# Table of mean nearest-neighbour distances for crystals that contain phosphorus

Below you'll find 9 crystals that contain phosphorus with their mean nearest-neighbour distances. These are calculated values. The method was PET-MAD-S 1.6+D3(BJ), run in UPET 0.3.1. Unlike the other columns, the mean atomic mass is fixed by the formula.

| crystal | structure | mean atomic mass (u) | mean nearest-neighbour distance (Å) |
|---|---|---|---|
| Ga3CuP2Te2 | P-4m2 | 73.73 | 2.434 |
| AlGaSbP | P3m1 | 62.36 | 2.436 |
| Ga2AsP | Cmm2 | 61.34 | 2.377 |
| AlGa3TlP5 | R3m | 59.54 | 2.372 |
| Ga2InP3 | Cm | 57.86 | 2.378 |
| Cu3PS4 | Pmn2_1 | 43.73 | 2.149 |
| Al4AsP3 | Amm2 | 34.47 | 2.371 |
| PF5 | P6_3/mmc | 20.99 | 1.558 |
| B4PN3 | R-3m | 14.53 | 1.509 |

The mean nearest-neighbour distance ranges from 1.509 Å for B4PN3 to 2.436 Å for AlGaSbP. Crystals with a larger mean nearest-neighbour distance mostly have a higher mean atomic mass as well. It is a tendency, not a strict rule. Compare AlGaSbP with Ga3CuP2Te2. AlGaSbP has the larger mean nearest-neighbour distance of the two, 2.436 Å against 2.434 Å. Its mean atomic mass is still lower, 62.36 u against 73.73 u.